### Crystals that contain nitrogen, densities of states near the Fermi level

For 10 crystals that contain nitrogen I ran revTPSS calculations in VASP 6.6.1 to get the densities of states near the Fermi level. The values are in the table. The structures are not relaxed at this level. I took them from an r2SCAN relaxation done beforehand. I took the mean atomic mass from the formula, not from the calculations. A caveat: calculations of this kind don't show which of these crystals can be made, and a few exist only in theory.

```
crystal  structure  mean atomic mass (u)  DOS within 0.2 eV of the Fermi level (states/eV per atom)
WN              Cm                 98.92                                                      0.125
Hf5C4N        R-3m                 95.45                                                      0.149
GaInSbN       P3m1                 80.08                                                      0.195
Hf3GaN2       Immm                105.53                                                      0.281
Hf4NbN5     I4/mmm                 87.69                                                      0.287
ZrMo3N4      P-3m1                 54.39                                                      0.385
HfTi3N4       C2/m                 47.26                                                      0.412
VWCN          P3m1                 65.20                                                      0.553
RuWCN       P6_3mc                 77.73                                                      0.613
NbMo2N3        P-6                 54.47                                                      0.799
```

Crystals with a higher density of states near the Fermi level mostly have a lower mean atomic mass, though not in every case. RuWCN and ZrMo3N4 do not fit the trend: density of states near the Fermi level 0.613 states/eV per atom against 0.385 states/eV per atom, yet mean atomic mass 77.73 u against 54.39 u, so the mean atomic mass of RuWCN is higher. I get the lowest density of states near the Fermi level for WN (0.125 states/eV per atom) and the highest density of states near the Fermi level for NbMo2N3 (0.799 states/eV per atom).